# Calculated minimum direct gaps of crystals of space group P4/nmm

This table lists the minimum direct gaps of 13 crystals of space group P4/nmm, calculated with HSE06 in VASP 6.6.1. For the structures, we relied on a prior relaxation with r2SCAN. The mean atomic mass isn't a calculated result. It follows directly from the formula.

```
crystal   minimum direct gap (eV)  mean atomic mass (u)
Pb2SeS                      0.841                 131.4
NaMgAs                      1.811                  40.7
MnPbSbF                     0.815                 100.7
ScInN2                      1.694                  46.9
HfPbN2                      1.311                 103.4
LaCuTeO                     2.264                  86.5
CaCuAs                      0.433                  59.5
MgHF                        2.551                  14.8
NaMnBi                      1.106                  95.6
ScAlN2                      1.271                  25.0
NaMgP                       2.453                  26.1
SnPbTeSe                    0.287                 133.1
NaCuSe                      1.267                  55.2
```

- The minimum direct gap and the mean atomic mass mostly move in opposite directions, so a larger minimum direct gap usually means a lower mean atomic mass.
- HfPbN2 doesn't follow this tendency: its minimum direct gap is larger than that of CaCuAs (1.311 eV against 0.433 eV), yet its mean atomic mass is higher (103.4 u against 59.5 u).
- LaCuTeO breaks the pattern too when set against ScAlN2. Its minimum direct gap is larger (2.264 eV compared with 1.271 eV), but the mean atomic mass of LaCuTeO (86.5 u) is higher than that of ScAlN2 (25.0 u).
- For the 3 crystals that contain magnesium, the mean minimum direct gap comes to 2.272 eV. The remaining crystals average 1.129 eV.
- Among these, MgHF has the largest minimum direct gap (2.551 eV) and SnPbTeSe has the smallest minimum direct gap (0.287 eV).